Crystals of space group R3 that contain sulfur: mean nearest-neighbour distance, maximum zone-centre phonon frequency without LO shift and lattice parameter c

The table below lists the mean nearest-neighbour distance, maximum zone-centre phonon frequency without LO shift and lattice parameter c of 7 crystals of space group R3 that contain sulfur, all calculated with rVV10 in the unnamed plane-wave code.

```
crystal    mean nearest-neighbour distance (Å)  max. phonon at Γ, no LO shift (cm⁻¹)  c (Å)
Sn3SeS5                                 2.6367                                303.51  17.66
Zr3SeS5                                 2.6018                                304.76  17.74
Hf3SeS5                                 2.5823                                311.72  17.80
Nb3SeS5                                 2.5138                                367.09  18.02
Ti3SeS5                                 2.4529                                341.56  17.44
Cr2SiGeS6                               2.2717                                488.34  18.54
GaAsP2S6                                2.2176                                510.12  19.51
```

- If you sort by lattice parameter c, GaAsP2S6 comes out on top with 19.51 Å and Ti3SeS5 at the bottom with 17.44 Å.
- As a rough rule, crystals with a larger lattice parameter c here also tend to have a higher maximum zone-centre phonon frequency without LO shift, though not in every case.
- For Zr3SeS5 and Ti3SeS5, the lattice parameter c is 17.74 Å and 17.44 Å, and the maximum zone-centre phonon frequency without LO shift is 304.76 cm⁻¹ and 341.56 cm⁻¹. Here the crystal with the larger lattice parameter c has the lower maximum zone-centre phonon frequency without LO shift, against the tendency.
- Take Ti3SeS5 17.44 Å, Zr3SeS5 17.74 Å, Hf3SeS5 17.80 Å. Only one element changes, moving down the periodic table, and the lattice parameter c goes up at each step.